## Crystals of four elements: calculated elastic constant C33, elastic constant C13, bulk modulus and elastic constant C44

The table below collects the calculated elastic constant C33, elastic constant C13, bulk modulus and elastic constant C44 of 11 crystals of four elements, obtained with PET-OMAD-S in UPET 0.3.1. Calculations of this kind do not show whether all of these crystals can be made, and some of them exist only on paper.

\begin{tabular}{lrrrrr}
\hline
crystal & structure & C33 (GPa) & C13 (GPa) & bulk modulus (GPa) & C44 (GPa) \\
\hline
Y2InPdGe4 & P4/mmm & 142 & 60 & 84.23 & 19 \\
BaSrHgSb2 & P3m1 & 50 & 19 & 33.92 & 20 \\
Ga2InBiAs2 & P3m1 & 96 & 29 & 50.13 & 22 \\
Al6SbAs4P & P3m1 & 133 & 36 & 66.39 & 29 \\
BaZnAsF & P4/nmm & 68 & 36 & 51.46 & 33 \\
Zn2GeSnP4 & I-4 & 112 & 57 & 75.10 & 53 \\
Sr2ScVO6 & P4/mmm & 319 & 75 & 155.63 & 72 \\
SrZrB4C4 & P4/m & 206 & 51 & 176.27 & 86 \\
TaNb2V3C6 & P-6 & 566 & 143 & 255.68 & 104 \\
Ta3Nb2VN6 & P321 & 605 & 155 & 285.81 & 188 \\
ZrTi2W3N6 & P3m1 & 642 & 203 & 309.79 & 222 \\
\hline
\end{tabular}

In general, a higher bulk modulus goes together with a higher elastic constant C13, though not in every case. Against this tendency, SrZrB4C4 has a higher bulk modulus than Y2InPdGe4 (176.27 GPa against 84.23 GPa) but a lower elastic constant C13 (51 GPa against 60 GPa). The 3 crystals that contain vanadium have a mean elastic constant C13 of 124 GPa, the others one of 61 GPa. Of the crystals listed, ZrTi2W3N6 has the highest elastic constant C13, 203 GPa, and BaSrHgSb2 the lowest, 19 GPa.